**Computed formation energy and maximum zone-centre phonon frequency without LO shift of crystals that contain silver**

Here we gather the calculated formation energy and maximum zone-centre phonon frequency without LO shift of 13 crystals that contain silver. Every value was obtained with PBE using VASP 6.6.1.

```
crystal       structure  formation energy (eV/atom)  max. phonon at Γ, no LO shift (cm⁻¹)
LiAg3O2            R-3m                      −0.555                                   767
GaAgO2             P3m1                      −0.938                                   690
Li6AgBiO6          R-3m                      −1.493                                   579
LiAgO            P4/mmm                      −0.930                                   541
Li2AlAg         Heusler                      −0.163                                   387
Ag2S              Pn-3m                      −0.064                                   349
NaAgO      half-Heusler                      −0.529                                   224
Zr2Ag            I4/mmm                      −0.115                                   197
CuAgAu2          P4/mmm                      −0.063                                   182
Ag3Au              Cmmm                      −0.039                                   156
CdAg2Au            P3m1                      −0.036                                   153
CuAg2Sn         Heusler                       0.106                                   134
Ag2Bi            P6/mmm                       0.138                                   120
```

On the whole, the maximum zone-centre phonon frequency without LO shift and the formation energy move in opposite directions: where the maximum zone-centre phonon frequency without LO shift is higher, the formation energy is mostly lower, with some exceptions. A counterexample is provided by LiAg3O2, whose maximum zone-centre phonon frequency without LO shift of 767 cm⁻¹ is higher than the 579 cm⁻¹ of Li6AgBiO6, while its formation energy (−0.555 eV/atom) is nevertheless higher than the −1.493 eV/atom of Li6AgBiO6. The 5 crystals that contain oxygen have a mean maximum zone-centre phonon frequency without LO shift of 560 cm⁻¹, compared with 210 cm⁻¹ for the remaining ones. The maximum zone-centre phonon frequency without LO shift ranges from 120 cm⁻¹ for Ag2Bi up to 767 cm⁻¹ for LiAg3O2, so these two crystals mark the lowest and the highest maximum zone-centre phonon frequency without LO shift in the table.